Density, minimum direct gap and mean nearest-neighbour distance for a set of crystals that contain cadmium

Below are the density, minimum direct gap and mean nearest-neighbour distance of 13 crystals that contain cadmium. The values come from optB86b-vdW calculations done in VASP 6.6.1, not from measurement. Unlike the other columns, the mean atomic mass is simply worked out from the formula.

| crystal | structure | density (g/cm³) | mean atomic mass (u) | minimum direct gap (eV) | mean nearest-neighbour distance (Å) |
|---|---|---|---|---|---|
| ZnCd2Te3 | Imm2 | 5.7 | 112 | 0.671 | 2.72 |
| MgCd5Te3Se3 | P3m1 | 5.3 | 101 | 0.299 | 2.70 |
| CdHg3O4 | Pm | 10.3 | 97 | 0.949 | 2.09 |
| CdSe | wurtzite | 5.5 | 96 | 0.480 | 2.66 |
| CdSe | zinc blende | 5.5 | 96 | 0.431 | 2.66 |
| ZnCd3Se4 | P-43m | 5.4 | 90 | 0.567 | 2.55 |
| MgCd3Se4 | P-43m | 5.0 | 85 | 0.960 | 2.61 |
| Zn2CdSe3 | Imm2 | 5.3 | 80 | 0.800 | 2.50 |
| CdS | wurtzite | 4.7 | 72 | 1.057 | 2.55 |
| CdSiAsP | I2_12_12_1 | 4.5 | 62 | 1.084 | 2.38 |
| BeCdSeS | P3m1 | 4.6 | 58 | 0.939 | 2.30 |
| Zn2CdS3 | Imm2 | 4.4 | 57 | 1.535 | 2.37 |
| Zn2CdO3 | Imm2 | 6.0 | 49 | 0.155 | 2.02 |

Of all entries, Zn2CdS3 has the largest minimum direct gap (1.535 eV), while Zn2CdO3 has the smallest (0.155 eV). As a rule, the density tends to be lower where the minimum direct gap is larger. Compare CdHg3O4 and MgCd5Te3Se3: CdHg3O4 has a larger minimum direct gap, 0.949 eV against 0.299 eV, and still its density of 10.3 g/cm³ is higher than the 5.3 g/cm³ of MgCd5Te3Se3.